### Crystals of space group P4/mmm: calculated Fermi velocity and density of states near the Fermi level

I calculated the Fermi velocity and density of states near the Fermi level of 7 crystals of space group P4/mmm with LDA (VWN) in FLEUR MaX-R8.1 and list the results in the table below. For the crystal structures, I relied on a prior relaxation performed with PBE. Note on the mass column: these values follow from the formulas and were not computed.

| crystal | mean atomic mass (u) | mean Fermi velocity (×10⁵ m/s) | DOS within 0.2 eV of the Fermi level (states/eV per atom) |
|---|---|---|---|
| Al2NiRh | 54 | 4.54 | 0.437 |
| Al2CoMo | 52 | 3.81 | 0.637 |
| TaCo2Ru | 100 | 3.13 | 1.090 |
| HfCrN2 | 65 | 5.64 | 0.361 |
| Al2PtRh | 88 | 5.82 | 0.412 |
| MnAl | 41 | 4.49 | 0.571 |
| Al2CoRu | 53 | 3.71 | 0.597 |

In general, the Fermi velocity is lower where the density of states near the Fermi level is higher, although the trend is not strict. An exception is found for Al2CoMo and Al2CoRu: the density of states near the Fermi level of Al2CoMo is higher (0.637 states/eV per atom against 0.597 states/eV per atom), yet its Fermi velocity is higher (3.81 ×10⁵ m/s against 3.71 ×10⁵ m/s). In terms of density of states near the Fermi level, TaCo2Ru (1.090 states/eV per atom) and HfCrN2 (0.361 states/eV per atom) mark the two ends of the set.